### Crystals that contain zinc: computed formation energy, volume per atom and net spin moment per atom

Using VASP with PBE+U, the formation energy, volume per atom and net spin moment per atom were calculated for 14 crystals that contain zinc, and the table below gives the values. As for the mean atomic mass, it follows from the formula rather than from the calculations.

| crystal | structure | formation energy (eV/atom) | volume per atom (Å³) | net moment per atom (μB) | mean atomic mass (u) |
|---|---|---|---|---|---|
| K2Zn4Fe2O7 | P4_2/mnm | -1.66 | 13.74 | 0.0 | 37.6 |
| VZnCrO4 | Imma | -2.31 | 11.06 | 0.0 | 33.2 |
| MnZnCr3O8 | P6_3mc | -1.99 | 11.16 | 0.8 | 31.1 |
| ZnCr3Co2O8 | R-3m | -1.94 | 10.80 | 0.1 | 33.4 |
| Eu4Zn3Si5 | P-6m2 | -0.43 | 23.03 | 0.0 | 78.7 |
| V2Zn2SiO7 | P-42_1m | -2.23 | 13.30 | 0.0 | 31.1 |
| ZnFe4CoO8 | F-43m | -1.69 | 11.08 | 1.2 | 34.0 |
| Gd2Zn2SiO7 | P-42_1m | -3.01 | 13.31 | 1.2 | 48.8 |
| Gd4ZnPt | F-43m | -0.50 | 26.97 | 5.0 | 148.2 |
| Na2V3ZnO8 | R-3m | -2.25 | 11.90 | 0.2 | 28.0 |
| Zn2GaFeO5 | P6_3/mmc | -1.81 | 11.64 | 0.6 | 37.4 |
| Eu6Zn23Si | Fm-3m | -0.18 | 19.56 | 0.0 | 81.5 |
| MgMnZn8O10 | P3m1 | -1.92 | 12.57 | 0.2 | 38.1 |
| Eu2Zn11Ga6 | R-3m | -0.18 | 17.98 | 0.0 | 75.9 |

On the whole, a higher mean atomic mass goes with a larger volume per atom in this table. For ZnCr3Co2O8 and Na2V3ZnO8 the tendency does not hold. With 33.4 u, the mean atomic mass of ZnCr3Co2O8 is higher than the 28.0 u of Na2V3ZnO8, yet its volume per atom, 10.80 Å³, is smaller than 11.90 Å³. Among these crystals, the largest volume per atom belongs to Gd4ZnPt (26.97 Å³) and the smallest volume per atom to ZnCr3Co2O8 (10.80 Å³).